What follows is a table of 10 crystals of space group I-4m2 together with their effective electron mass and band gap, each value calculated with LDA in GPAW 26.7.0. A prior relaxation with PBEsol provided the crystal structures on which these calculations are based.

```
crystal     electron mass (mₑ)  band gap (eV)
Al2InAs2P                0.095            1.1
MgScSe2I                 0.587            1.5
KLiHgTe2                 0.074            0.4
Mg3Te2S                  0.204            1.9
NbInSiGeO8               1.349            2.9
KLiCdTe2                 0.138            1.2
AlIn2P3                  0.101            1.2
Cd3Te2S                  0.044            0.4
KLiZnTe2                 0.151            1.4
BaCu4PbO4                0.773            1.4
```

Across the table, crystals with a larger effective electron mass mostly have a larger band gap as well, although the link is not strict. The tendency does not hold for BaCu4PbO4 and Mg3Te2S. Here the crystal with the larger effective electron mass is BaCu4PbO4 (0.773 mₑ against 0.204 mₑ), but the band gap of BaCu4PbO4 (1.4 eV) is smaller than that of Mg3Te2S (1.9 eV). The band gap drops steadily through the series KLiZnTe2 1.4 eV, KLiCdTe2 1.2 eV, KLiHgTe2 0.4 eV, where one element is replaced by the next one down its group.

The band gaps obtained here with LDA are usually below those found by measurement.